**Computed values of surface energy, band gap, ionisation energy and mean nearest-neighbour distance for films with (010) faces that contain arsenic**

The table below lists the surface energy, band gap, ionisation energy and mean nearest-neighbour distance of 11 films with (010) faces that contain arsenic, calculated with PBEsol in GPAW.

| crystal | crystal structure | film | surface energy (J/m²) | band gap (eV) | ionisation energy (eV) | mean nearest-neighbour distance (Å) |
|---|---|---|---|---|---|---|
| BaGa2As2(010) | P2_1/c | 19.7 Å | 0.833 | 0.856 | 3.5 | 2.615 |
| In3As2P(010) | Imm2 | 12.8 Å | 0.555 | 0.735 | 4.9 | 2.567 |
| CdAs(010) | Pbca | 7.8 Å | 0.531 | 0.669 | 4.6 | 2.550 |
| AlIn2As3(010) | Imm2 | 6.3 Å | 0.635 | 0.370 | 5.0 | 2.540 |
| Ga5SbAs4(010) | Imm2 | 10.2 Å | 0.664 | 0.301 | 4.6 | 2.475 |
| GaAgAsBr(010) | Cc | 12.5 Å | 0.209 | 0.657 | 4.9 | 2.473 |
| AlGa3SbAs3(010) | Cm | 8.2 Å | 0.642 | 0.848 | 5.0 | 2.473 |
| Ga4SbAs3(010) | Cm | 6.1 Å | 0.572 | 0.659 | 5.2 | 2.472 |
| Al3Ga2InAs6(010) | Cm | 6.1 Å | 0.767 | 0.255 | 5.3 | 2.468 |
| Al4SbAs2P(010) | Cm | 8.1 Å | 0.728 | 0.972 | 5.3 | 2.425 |
| AlGa2As3(010) | Cmc2_1 | 3.5 Å | 0.551 | 1.939 | 5.4 | 2.418 |

No clear relation between the ionisation energy and the band gap is apparent in this table.